### Density, mean nearest-neighbour distance and formation energy, crystals of space group R-3m

The table below holds density, mean nearest-neighbour distance and formation energy for 13 crystals of space group R-3m. All values were calculated with PBEsol using Quantum ESPRESSO.

| crystal | density (g/cm³) | mean nearest-neighbour distance (Å) | formation energy (eV/atom) |
|---|---|---|---|
| ZrTa3C4 | 12.5 | 2.233 | -0.7701 |
| ZrHf3N4 | 12.3 | 2.244 | -1.9627 |
| Zr3Hf4N7 | 11.1 | 2.244 | -1.9655 |
| Pb2TeSe | 8.4 | 3.099 | -0.4513 |
| GaInN2 | 8.1 | 2.187 | 0.0251 |
| Rb3Au3Sb2 | 7.1 | 3.051 | -0.4052 |
| SrPb3Se2S2 | 7.1 | 3.003 | -0.9205 |
| ScAgO2 | 5.7 | 2.064 | -2.3363 |
| Sn2Se3S | 5.5 | 2.661 | -0.3581 |
| Ti2NbB6 | 5.4 | 1.961 | -1.0319 |
| NaScS2 | 2.8 | 2.641 | -1.8003 |
| CaMgS2 | 2.7 | 2.670 | -1.8401 |
| KN3 | 1.7 | 1.595 | -0.2372 |

Of all entries, GaInN2 has the highest formation energy and ScAgO2 the lowest (0.0251 eV/atom and -2.3363 eV/atom). Formation energy and density show no consistent trend here.